This table holds calculated values, not measured ones: the product of resistivity and mean free path and Drude plasma energy of 9 crystals of two elements, obtained with r2SCAN in the unnamed plane-wave code. Before these calculations, I relaxed the crystal structures with PBEsol. The mean atomic mass is not a result of the calculations. It follows from the formula.

| crystal | mean atomic mass (u) | resistivity × mean free path (×10⁻¹⁶ Ω m²) | Drude plasma energy (eV) |
|---|---|---|---|
| CuS (NiAs type) | 48 | 7.89 | 5.740 |
| ScPt (CsCl type) | 120 | 7.38 | 7.558 |
| YPt5 (P6/mmm) | 177 | 9.77 | 5.443 |
| InPd (CsCl type) | 111 | 8.94 | 8.112 |
| InSb (CsCl type) | 118 | 6.88 | 9.884 |
| RuP2 (Immm) | 54 | 14.62 | 4.989 |
| AgSn3 (P-6m2) | 116 | 9.36 | 8.041 |
| YCu5 (P6/mmm) | 68 | 9.67 | 6.041 |
| InGe (CsCl type) | 94 | 6.07 | 10.897 |

Of all the crystals here, RuP2 has the largest product of resistivity and mean free path (14.62 ×10⁻¹⁶ Ω m²), while InGe has the smallest (6.07 ×10⁻¹⁶ Ω m²). As a tendency, the Drude plasma energy falls as the product of resistivity and mean free path rises in this table.

The tendency does not hold for InPd and ScPt. The product of resistivity and mean free path of InPd is 8.94 ×10⁻¹⁶ Ω m² and that of ScPt is 7.38 ×10⁻¹⁶ Ω m², but the Drude plasma energy of InPd, 8.112 eV, is higher than the 7.558 eV of ScPt. Comparing AgSn3 with CuS gives another exception. With 9.36 ×10⁻¹⁶ Ω m² against 7.89 ×10⁻¹⁶ Ω m², the product of resistivity and mean free path of AgSn3 is larger, whereas its Drude plasma energy is higher: 8.041 eV against 5.740 eV. Averaged over the 3 crystals that contain indium, the product of resistivity and mean free path is 7.30 ×10⁻¹⁶ Ω m², compared with 9.78 ×10⁻¹⁶ Ω m² for the remaining crystals.